Crystals of space group Pmm2, calculated mean nearest-neighbour distance and Poisson's ratio

For 9 crystals of space group Pmm2, unnamed-code calculations at the r2SCAN level give the mean nearest-neighbour distance and Poisson's ratio shown below.

```
crystal	mean nearest-neighbour distance (Å)	Poisson's ratio
CdHgSeS	2.585	0.38
AgPtW2	2.735	0.35
GaIn5N6	2.090	0.32
NbV5CoRh	2.418	0.29
Al3In3Sb2AsP3	2.506	0.27
TaMoC2	2.215	0.27
AlGa3Bi3P	2.624	0.26
AlGa3Bi3As	2.655	0.26
Si7C	2.138	0.21
```

Of all entries, CdHgSeS has the highest Poisson's ratio (0.38) and Si7C the lowest (0.21). No clear link between mean nearest-neighbour distance and Poisson's ratio appears here.